## Calculated lattice parameter a, density, formation energy and density of states near the Fermi level of crystals of space group I4mm that contain nitrogen

In the table that follows, 8 crystals of space group I4mm that contain nitrogen are listed together with their lattice parameter a, density, formation energy and density of states near the Fermi level, as calculated with PBE in Quantum ESPRESSO 7.5.

| crystal | a (Å) | density (g/cm³) | formation energy (eV/atom) | DOS within 0.2 eV of the Fermi level (states/eV per atom) |
|---|---|---|---|---|
| Zr2HfCN2 | 3.259 | 9.0 | -1.515 | 0.264 |
| Zr2NbCN2 | 3.230 | 7.3 | -1.270 | 0.315 |
| Zr2Nb3C2N3 | 3.191 | 7.6 | -1.066 | 0.374 |
| Zr2Ta3C2N3 | 3.185 | 11.4 | -1.031 | 0.338 |
| HfNb2CN2 | 3.161 | 9.8 | -1.131 | 0.304 |
| ZrTiNbN3 | 3.137 | 6.9 | -1.471 | 0.438 |
| TiNb2CN2 | 3.112 | 7.1 | -1.105 | 0.410 |
| Nb2VCN2 | 3.101 | 7.3 | -0.838 | 0.616 |

The density of states near the Fermi level tends to be lower where the lattice parameter a is larger. The tendency does not hold for Zr2Nb3C2N3 and HfNb2CN2. Here Zr2Nb3C2N3 has the larger lattice parameter a (3.191 Å, against 3.161 Å for HfNb2CN2), but its density of states near the Fermi level, 0.374 states/eV per atom, is higher than the 0.304 states/eV per atom found for HfNb2CN2. Averaged over the 5 crystals that contain zirconium, the lattice parameter a amounts to 3.200 Å. For the rest of the table the corresponding mean is 3.125 Å. At one end of the range lies Zr2HfCN2, with a lattice parameter a of 3.259 Å, and at the other end lies Nb2VCN2, with a lattice parameter a of 3.101 Å.